**Calculated Young's modulus and transverse speed of sound for crystals of space group P-4m2**

Calculated Young's modulus and transverse speed of sound for 6 crystals of space group P-4m2 are tabulated here. Method: PBEsol+D3(BJ), program: GPAW.

| crystal | Young's modulus (GPa) | transverse speed of sound (km/s) |
|---|---|---|
| Hg2SeS | 35.0 | 1.25 |
| TlCuS2 | 58.1 | 1.80 |
| B2AsP | 340.4 | 5.86 |
| Cd2SeS | 42.9 | 1.68 |
| GaInN2 | 187.1 | 3.27 |
| B2SbAs | 249.9 | 4.23 |

Ranked by Young's modulus, the crystals stand in the same order as ranked by transverse speed of sound, with no exception. The mean transverse speed of sound is 1.58 km/s among the 3 crystals that contain sulfur and 4.45 km/s among the rest.